Below are 6 crystals of four elements. Their maximum zone-centre phonon frequency without LO shift, volume per atom, density of states near the Fermi level and minimum optical phonon frequency were computed at the PBEsol level with the unnamed plane-wave code.

| crystal | structure | max. phonon at Γ, no LO shift (cm⁻¹) | volume per atom (Å³) | DOS within 0.2 eV of the Fermi level (states/eV per atom) | min. optical phonon at Γ (cm⁻¹) |
|---|---|---|---|---|---|
| ZrTiMoC | P6_3mc | 664 | 14.9 | 1.145 | -63.94 |
| HfTiPC | P4/mmm | 533 | 14.0 | 0.376 | -62.39 |
| NiPtSiGe | P2_1/m | 372 | 14.1 | 0.366 | 89.40 |
| HfTi3CN3 | P4mm | 639 | 10.1 | 0.347 | 137.28 |
| Ba2AlRuO6 | Fm-3m | 722 | 12.1 | 0.252 | 136.65 |
| GaInSbP | P3m1 | 304 | 27.0 | 0.191 | 34.49 |

Next we compare the volume per atom with the minimum optical phonon frequency. Crystals with a larger volume per atom mostly have a lower minimum optical phonon frequency. NiPtSiGe and HfTiPC run against this tendency. Although NiPtSiGe has the larger volume per atom (14.1 Å³, compared with 14.0 Å³ for HfTiPC), its minimum optical phonon frequency of 89.40 cm⁻¹ is higher than the -62.39 cm⁻¹ of HfTiPC. Of all the crystals, GaInSbP has the largest volume per atom, with 27.0 Å³. At the other end stands HfTi3CN3, with 10.1 Å³. Look at the signs of the phonon frequencies in the table. A negative value marks an imaginary frequency. Such a frequency tells us that this form of the structure is not stable.